# Exercise: density of states near the Fermi level and surface energy of films with (11-20) faces

The table lists 12 films with (11-20) faces together with their density of states near the Fermi level and surface energy. All values were calculated with PBEsol in VASP.

| crystal | crystal structure | film | DOS within 0.2 eV of the Fermi level (states/eV per atom) | surface energy (J/m²) |
|---|---|---|---|---|
| HfB2(11-20) | P6/mmm | 6.3 Å | 0.35 | 4.0 |
| TaMoC2(11-20) | P-6m2 | 7.4 Å | 0.61 | 3.3 |
| RhRu(11-20) | R-3m | 4.0 Å | 1.49 | 3.0 |
| NiRu(11-20) | R-3m | 9.1 Å | 1.76 | 3.0 |
| TiNb4AlC2(11-20) | P-6m2 | 4.6 Å | 0.84 | 2.7 |
| CuIr(11-20) | WC type | 8.0 Å | 1.08 | 2.5 |
| CaSi2(11-20) | R-3m | 7.6 Å | 0.56 | 1.2 |
| Si5Pb(11-20) | P3m1 | 6.0 Å | 0.39 | 0.9 |
| NiTeSe(11-20) | P3m1 | 7.4 Å | 0.64 | 0.8 |
| Li2Si(11-20) | R-3m | 4.3 Å | 0.27 | 0.7 |
| CuAu2Sn3(11-20) | R-3c | 3.7 Å | 0.66 | 0.6 |
| SrLa(11-20) | WC type | 11.6 Å | 1.91 | 0.6 |

For SrLa(11-20) the density of states near the Fermi level is 1.91 states/eV per atom, the highest value in the table. For Li2Si(11-20) it is 0.27 states/eV per atom, the lowest value. We look for a trend between the surface energy and the density of states near the Fermi level. This table shows none. Split the table into two groups. The 3 crystals that contain silicon have a mean density of states near the Fermi level of 0.41 states/eV per atom. The others have a mean of 1.04 states/eV per atom.